### Crystals of space group P-1: band gap, effective electron mass and mean nearest-neighbour distance

The entries in the table are the band gap, effective electron mass and mean nearest-neighbour distance of 10 crystals of space group P-1, computed with r2SCAN+rVV10 in the unnamed plane-wave code.

| crystal | band gap (eV) | electron mass (mₑ) | mean nearest-neighbour distance (Å) |
|---|---|---|---|
| H5C5N3O | 2.5 | 2.11 | 1.1460 |
| H12C11S | 2.8 | 3.29 | 1.1681 |
| H5C5SN3 | 2.1 | 2.46 | 1.1830 |
| TeH5C5N3 | 1.3 | 1.24 | 1.2099 |
| H3C4S2NO | 1.3 | 0.95 | 1.2949 |
| C4S3Br4 | 1.5 | 1.39 | 1.7180 |
| MgMnW2O8 | 1.6 | 2.07 | 1.8748 |
| MnSb2F12 | 2.5 | 0.71 | 1.9099 |
| ZrHfSe6 | 0.6 | 0.42 | 2.5340 |
| MoTe4Br | 1.0 | 0.43 | 2.7580 |

There is a general tendency in the table for the mean nearest-neighbour distance to be smaller when the effective electron mass is larger. The trend does not hold for MgMnW2O8 and TeH5C5N3. With 2.07 mₑ, MgMnW2O8 has the larger effective electron mass (against 1.24 mₑ for TeH5C5N3), but its mean nearest-neighbour distance is larger: 1.8748 Å against 1.2099 Å.